Calculated distance to the site's neighbours, change in volume per atom and density of states near the Fermi level for 12 point defects in crystals that contain nitrogen (r2SCAN, the unnamed code).

```
crystal     crystal structure                      defect  mean distance to neighbours (Å)  change in volume (%)  DOS within 0.4 eV of the Fermi level (states/eV per atom)
Ga2In2AsN3                R3m  Mg-doped, cell of 32 atoms                           2.1096                −1.792                                                       0.06
VMoN2                   P-6m2  Ta-doped, cell of 36 atoms                           2.1320                 1.446                                                       0.45
TiN                 rock salt  Lu-doped, cell of 32 atoms                           2.2075                 2.327                                                       0.38
Hf3TiN4                  C2/m   B-doped, cell of 48 atoms                           2.2136                 0.784                                                       0.34
Zr4HfN4                  I4/m  Ta-doped, cell of 36 atoms                           2.2263                −0.757                                                       0.37
ZrN                 rock salt                     3.7% Ru                           2.2693                −0.612                                                       0.33
Hf2TiN3                P2_1/m                    12.5% Zr                           2.2714                 0.312                                                       0.36
Ta2CN                  Cmc2_1   B-doped, cell of 32 atoms                           2.2743                 1.169                                                       0.57
ZrHfN2                  P-6m2                     12.5% C                           2.2764                 1.026                                                       0.23
MoN                    P6_3mc  Ag-doped, cell of 32 atoms                           2.3197                 1.629                                                       0.39
HfN                 rock salt  Rh-doped, cell of 32 atoms                           2.3454                 0.242                                                       0.30
NbN                 NiAs type                       25% F                           2.5385                 8.178                                                       0.52
```

The largest change in volume per atom in the table is that of NbN with 25% F (8.178 %), the smallest that of Mg-doped Ga2In2AsN3 (−1.792 %). The density of states near the Fermi level broadly follows the change in volume per atom: a larger change in volume per atom usually comes with a higher density of states near the Fermi level. The trend fails for ZrHfN2 with 12.5% C and Ta-doped Zr4HfN4. Although the change in volume per atom of ZrHfN2 with 12.5% C is larger (1.026 %, against −0.757 %), its density of states near the Fermi level is lower, at 0.23 states/eV per atom against 0.37 states/eV per atom.